Table of elastic constant C13, elastic constant C12, mean nearest-neighbour distance and longitudinal speed of sound for crystals of two elements

With WC in SIESTA 5.4.2, we calculate the elastic constant C13, elastic constant C12, mean nearest-neighbour distance and longitudinal speed of sound of 8 crystals of two elements and list them below.

<table>
<tr><th>crystal</th><th>C13 (GPa)</th><th>C12 (GPa)</th><th>mean nearest-neighbour distance (Å)</th><th>longitudinal speed of sound (km/s)</th></tr>
<tr><td>NbAs (I4_1md)</td><td>115.4</td><td>145.3</td><td>2.6194</td><td>5.993</td></tr>
<tr><td>NiO (P4_2/mmc)</td><td>183.1</td><td>112.3</td><td>1.8628</td><td>6.412</td></tr>
<tr><td>Li2Pt (P6/mmm)</td><td>42.5</td><td>37.7</td><td>2.4927</td><td>3.730</td></tr>
<tr><td>BaO (NiAs type)</td><td>39.0</td><td>69.0</td><td>2.7155</td><td>4.417</td></tr>
<tr><td>Li2Ag (P6/mmm)</td><td>20.9</td><td>25.8</td><td>2.6275</td><td>3.853</td></tr>
<tr><td>NbSi2 (I4/mmm)</td><td>103.7</td><td>141.2</td><td>2.6770</td><td>7.986</td></tr>
<tr><td>LiPd (WC type)</td><td>37.2</td><td>96.1</td><td>2.6104</td><td>4.506</td></tr>
<tr><td>Zn3Au (P-6m2)</td><td>86.1</td><td>107.4</td><td>2.6455</td><td>4.091</td></tr>
</table>

The longitudinal speed of sound is highest for NbSi2 and lowest for Li2Pt: 7.986 km/s against 3.730 km/s. The elastic constant C12 and the longitudinal speed of sound mostly go up together in this table. The tendency fails for NbAs against NiO: the elastic constant C12 of NbAs is higher (145.3 GPa versus 112.3 GPa), and still its longitudinal speed of sound is lower (5.993 km/s versus 6.412 km/s).